**Crystals that contain aluminium: elastic constant C33, Grüneisen parameter and heat capacity at 300 K**

All of the numbers in the following table come from calculations with PET-OMAD-S, run in UPET 0.3.1. They give the elastic constant C33, Grüneisen parameter and heat capacity at 300 K of 11 crystals that contain aluminium.

| crystal | structure | C33 (GPa) | Grüneisen parameter at 300 K | isobaric heat capacity at 300 K (J/(K·mol of atoms)) |
|---|---|---|---|---|
| Al2GaSbAs2 | I-4m2 | 87 | 0.461 | 22.8 |
| Al2GaP3 | I-4m2 | 120 | 0.491 | 21.2 |
| Al3InAs4 | R3m | 123 | 0.544 | 22.7 |
| AlGa2As3 | P3m1 | 130 | 0.598 | 23.0 |
| Ga3AlAs4 | P-4m2 | 97 | 0.668 | 23.1 |
| CaAl2Si2 | P-3m1 | 75 | 0.767 | 22.2 |
| AlBSbN | R3m | 259 | 0.787 | 18.2 |
| V2Al | I4/mmm | 216 | 1.158 | 22.6 |
| AlRu | NiAs type | 309 | 1.653 | 22.9 |
| Al3CoNiRu | P4mm | 311 | 1.734 | 22.3 |
| Al2CuAg | P-6m2 | 173 | 2.537 | 24.5 |

If we sort the table by elastic constant C33, Al3CoNiRu comes out on top with 311 GPa, and CaAl2Si2 sits at the bottom with 75 GPa. There is a clear trend between the Grüneisen parameter and the elastic constant C33. On the whole, the crystals with a larger Grüneisen parameter also show a higher elastic constant C33. Not every pair follows the trend, however. CaAl2Si2 has a larger Grüneisen parameter than Al2GaP3, with 0.767 compared with 0.491, but its elastic constant C33 of 75 GPa is lower than the 120 GPa of Al2GaP3. The mean elastic constant C33 is 108 GPa for the 4 crystals that contain gallium and 209 GPa for the crystals that remain.

These results do not tell us whether all of the crystals can really be made. Some of them have so far appeared only in calculations.